The following table summarizes the volume per atom and density of 17 crystals that contain antimony, as calculated with VASP at the LDA level. No calculation is involved in the mean atomic mass, which is fixed by the formula of each compound.

```
crystal,structure,volume per atom (Å³),density (g/cm³),mean atomic mass (u)
Si3Sb4,P6_3/m,31.027,4.368,81.6
Al2GaSb3,Imm2,28.480,4.752,81.5
B2SbAs3,P-6m2,20.858,4.885,61.4
Al2Ga2In4Sb3As5,Pm,27.101,5.333,87.0
Ga4Sb2AsP,Ama2,24.121,5.407,78.5
Al2GaIn5Sb8,Imm2,31.634,5.485,104.5
AlGa3In2Sb6,P3m1,29.916,5.534,99.7
Ba2Sr2BiSb,Imm2,38.507,5.611,130.1
Ga3Sb2As,I-4m2,25.854,5.648,87.9
ScGe2SbSe5,P3m1,22.769,5.728,78.5
PbSbAsO6,P312,13.312,6.928,55.5
Ba2AgSbO6,I4/m,13.937,7.152,60.0
InSb,Pmmn,26.397,7.441,118.3
AlNi2Sb,Pmn2_1,14.020,7.880,66.5
V3Sb7,Im-3m,20.791,8.028,100.5
MnNi2Sb,P4_2/mmc,13.384,9.121,73.5
InAg2Sb,Pmm2,20.573,9.127,113.1
```

Of all entries, InAg2Sb shows the highest density (9.127 g/cm³) and Si3Sb4 the lowest (4.368 g/cm³). A tendency for the density to be lower in crystals whose volume per atom is larger can be seen in the table.

An exception is found for Ba2Sr2BiSb and B2SbAs3. The volume per atom of Ba2Sr2BiSb is larger (38.507 Å³ against 20.858 Å³), yet its density is higher (5.611 g/cm³ against 4.885 g/cm³). For Ba2Sr2BiSb, a larger volume per atom is found than for B2SbAs3, yet its density is higher. The reason is the mean atomic mass, which amounts to 130.1 u for Ba2Sr2BiSb and 61.4 u for B2SbAs3. Because the density is the ratio of mean atomic mass to volume per atom, the heavier atoms of Ba2Sr2BiSb account for the difference. For the 6 crystals that contain gallium, the density averages 5.360 g/cm³, against 6.934 g/cm³ for all other entries.